# Calculated maximum atomic spin moment and maximum gap near the Fermi level of magnesium vacancies

For 10 magnesium vacancies I computed the maximum atomic spin moment and maximum gap near the Fermi level with PBEsol. The calculations were carried out in SIESTA, and the table summarizes the results.

```
crystal,crystal structure,defect,max. spin moment of an atom (μB),max. gap near the Fermi level (eV)
Mg4Si2GeSnN8,P1,"Mg vacancy (site 2 of 4), cell of 31 atoms",0.455,2.205
Mg2SeS,P-4m2,"Mg vacancy, cell of 31 atoms",0.434,2.397
MgGaInO4,R3m,"Mg vacancy, cell of 27 atoms",0.428,1.635
MgZn3O4,Amm2,"Mg vacancy, cell of 31 atoms",0.369,1.222
MgZnO2,P3m1,"Mg vacancy, cell of 35 atoms",0.299,1.944
Mg3CdF8,Cmmm,"Mg vacancy (site 1 of 2), cell of 23 atoms",0.270,5.128
MgO,rock salt,"Mg vacancy, cell of 31 atoms",0.192,4.497
Mg3ZnO4,C2/m,"Mg vacancy (site 2 of 2), cell of 31 atoms",0.184,3.427
Na2MgC2O6,R-3,"Mg vacancy, cell of 43 atoms",0.137,4.462
Mg2Si,antifluorite,"Mg vacancy, cell of 23 atoms",0.004,0.334
```

Of the crystals in the table, the Mg vacancy in Mg4Si2GeSnN8 has the largest maximum atomic spin moment, 0.455 μB, and the Mg vacancy in Mg2Si has the smallest, 0.004 μB. Knowing the maximum atomic spin moment of a crystal here gives no clear indication of its maximum gap near the Fermi level.